# Elemental crystals, with calculated volume per atom and density

This page collects calculated values of volume per atom and density for 7 elemental crystals. All calculations were carried out in VASP with BEEF-vdW.

| crystal | structure | volume per atom (Å³) | density (g/cm³) |
|---|---|---|---|
| Sn | Fmmm | 28.800 | 6.845 |
| Al | hcp | 16.409 | 2.731 |
| Al | fcc | 16.268 | 2.754 |
| Pd | fcc | 15.768 | 11.207 |
| N | P-1 | 21.523 | 1.081 |
| Kr | fcc | 51.617 | 2.696 |
| Pt | fcc | 15.933 | 20.332 |

A larger volume per atom usually goes with a lower density in this table. A case that does not fit is the comparison of Sn (volume per atom 28.800 Å³, density 6.845 g/cm³) with Al (hcp) (volume per atom 16.409 Å³, density 2.731 g/cm³), where the larger volume per atom is accompanied by a higher density. That Sn is denser than Al (hcp) while having the larger volume per atom is explained by its heavier atoms. The mean atomic mass is 119 u for Sn and 27 u for Al (hcp), and density is the ratio of mean atomic mass to volume per atom. Although their volumes per atom are almost equal, at 15.768 Å³ and 15.933 Å³, Pd and Pt differ markedly in density: 11.207 g/cm³ against 20.332 g/cm³.